The table lists the transverse speed of sound and longitudinal speed of sound of 9 crystals that contain palladium, calculated with PET-OMat-S in UPET 0.3.1.

```json
[
  {"crystal": "SrPd2 (cubic Laves)", "transverse speed of sound (km/s)": 1.954, "longitudinal speed of sound (km/s)": 3.85},
  {"crystal": "SrLaPd4Ge4 (P4/mmm)", "transverse speed of sound (km/s)": 1.972, "longitudinal speed of sound (km/s)": 4.00},
  {"crystal": "CrPd3Pt (Cm)", "transverse speed of sound (km/s)": 2.279, "longitudinal speed of sound (km/s)": 4.15},
  {"crystal": "FePd (P4/mmm)", "transverse speed of sound (km/s)": 2.760, "longitudinal speed of sound (km/s)": 4.96},
  {"crystal": "Fe2Ni4PdPt (Pmmm)", "transverse speed of sound (km/s)": 2.757, "longitudinal speed of sound (km/s)": 4.98},
  {"crystal": "HfTiPd6 (P4/mmm)", "transverse speed of sound (km/s)": 2.670, "longitudinal speed of sound (km/s)": 4.98},
  {"crystal": "Pd4Si3Ge (Pm)", "transverse speed of sound (km/s)": 2.491, "longitudinal speed of sound (km/s)": 5.08},
  {"crystal": "CoNi2Pd (P4/mmm)", "transverse speed of sound (km/s)": 2.913, "longitudinal speed of sound (km/s)": 5.53},
  {"crystal": "CoNi2PdSi2Ge2 (Pm)", "transverse speed of sound (km/s)": 2.826, "longitudinal speed of sound (km/s)": 5.56}
]
```

Where the longitudinal speed of sound is higher, the transverse speed of sound tends to be higher as well. Pd4Si3Ge breaks this tendency: its longitudinal speed of sound is higher than that of FePd (5.08 km/s against 4.96 km/s), yet its transverse speed of sound is lower (2.491 km/s against 2.760 km/s). For the 3 crystals that contain nickel, the mean longitudinal speed of sound is 5.36 km/s. For the rest it is 4.50 km/s. At 5.56 km/s, the longitudinal speed of sound of CoNi2PdSi2Ge2 is the highest. At 3.85 km/s, that of SrPd2 is the lowest.